### Computed maximum instantaneous d-shell moment and maximum lasting d-shell moment for crystals of three elements

This entry records the maximum instantaneous d-shell moment and maximum lasting d-shell moment of 9 crystals of three elements. The values came from PBEsol+DMFT calculations run in w2dynamics. The calculations started from structures already relaxed with r2SCAN. DMFT describes the paramagnet at 600 K.

| crystal | structure | max. instantaneous moment of a d shell (μB) | max. lasting moment of a d shell (μB) |
|---|---|---|---|
| BiFeO3 | R3c | 4.713 | 4.685 |
| MnPbO2 | Cmcm | 3.778 | 3.648 |
| Fe2Ni4Ir3 | Imm2 | 2.553 | 2.145 |
| NiWO4 | P2/c | 1.886 | 1.837 |
| MnWB4 | P2_1/m | 2.175 | 0.863 |
| MoSiC2 | R3m | 1.750 | 0.168 |
| LiNbS3 | R3c | 1.630 | 0.064 |
| NbRhSi | half-Heusler | 1.708 | 0.050 |
| LaNbS4 | I4_1/a | 1.641 | 0.000 |

The largest maximum instantaneous d-shell moment in the table was found for BiFeO3, at 4.713 μB. The smallest maximum instantaneous d-shell moment was that of LiNbS3, at 1.630 μB. A larger maximum lasting d-shell moment tended to go with a larger maximum instantaneous d-shell moment in this table. NiWO4 and MnWB4 were one exception. Although NiWO4 had the larger maximum lasting d-shell moment (1.837 μB, against 0.863 μB for MnWB4), its maximum instantaneous d-shell moment of 1.886 μB was smaller than the 2.175 μB of MnWB4. For the 3 crystals that contain oxygen, the mean maximum instantaneous d-shell moment came to 3.459 μB. For the remaining crystals it came to 1.909 μB.